### Table of minimum direct gap and effective hole mass: crystals that contain aluminium

For 8 crystals that contain aluminium, the minimum direct gap and effective hole mass were calculated with revPBE, using GPAW 26.7.0. The values are collected below. All structures used here come from an earlier relaxation with PBEsol.

| crystal | structure | minimum direct gap (eV) | hole mass (mₑ) |
|---|---|---|---|
| Al6Sb2AsP3 | Pm | 0.8 | 0.28 |
| Al2InN3 | Cc | 2.1 | 0.73 |
| AlGa4InN6 | P3m1 | 1.1 | 0.63 |
| Al2GaIn3N6 | Cm | 0.8 | 0.36 |
| AlBiO3 | R3m | 3.0 | 1.41 |
| AlInO3 | R3c | 2.6 | 2.68 |
| AlGa2As3 | Imm2 | 1.1 | 0.15 |
| AlGa5As3P3 | Pmm2 | 1.5 | 0.19 |

The effective hole mass ranges from 0.15 mₑ for AlGa2As3 up to 2.68 mₑ for AlInO3. Sorting by effective hole mass roughly sorts by minimum direct gap as well, in the same direction. One case against the tendency: Al6Sb2AsP3 has an effective hole mass of 0.28 mₑ and AlGa2As3 one of 0.15 mₑ, but the minimum direct gap of Al6Sb2AsP3 (0.8 eV) is smaller than that of AlGa2As3 (1.1 eV). The 3 crystals that contain arsenic have a mean effective hole mass of 0.21 mₑ, the others one of 1.16 mₑ.